Crystals that contain aluminium: bulk modulus and density

Below are the bulk modulus and density of 16 crystals that contain aluminium, as calculated using PBEsol in VASP. The mean atomic mass column comes from the formula alone and involves no calculation.

```
crystal,structure,mean atomic mass (u),bulk modulus (GPa),density (g/cm³)
Al2S3,Cc,30,33,2.349
Al2CdS4,I-4,42,41,3.163
AlGa3P4,R3m,45,86,3.703
Al2GaAs3,Imm2,58,71,4.220
Al2Ga4P3N3,P3m1,39,114,4.279
AlBAs2,P-4m2,47,96,4.317
AlB2As3,P3m1,46,103,4.609
ZnAlSbSe,R3m,73,55,4.687
AlInSbAs,P3m1,85,54,4.897
AlIn3Sb2As2,Cmm2,96,50,5.305
AlGaIn2Sb4,I-42m,102,46,5.334
TiAlCu,I4mm,46,133,5.435
Al4CuW,I4/mmm,59,116,5.621
AlAg,P4/mmm,67,104,6.917
HfAlB4,Pmmm,41,233,7.564
HfAlPd2,P6_3/mmc,105,170,10.523
```

A higher density tends to go with a higher bulk modulus, although not in every case. Compare AlGaIn2Sb4 with Al2Ga4P3N3: density 5.334 g/cm³ against 4.279 g/cm³, bulk modulus 46 GPa against 114 GPa. Here the higher density comes with a lower bulk modulus, contrary to the tendency. The comparison of AlIn3Sb2As2 with AlGa3P4 also runs counter to the pattern. The density is higher for AlIn3Sb2As2 (5.305 g/cm³ against 3.703 g/cm³), whereas the bulk modulus of AlIn3Sb2As2 is lower (50 GPa against 86 GPa). For density, the extremes are HfAlPd2 at 10.523 g/cm³ and Al2S3 at 2.349 g/cm³, the former being the highest and the latter the lowest in the table. The density hardly differs between AlGaIn2Sb4 and TiAlCu (5.334 g/cm³, 5.435 g/cm³), whereas the bulk modulus does (46 GPa, 133 GPa).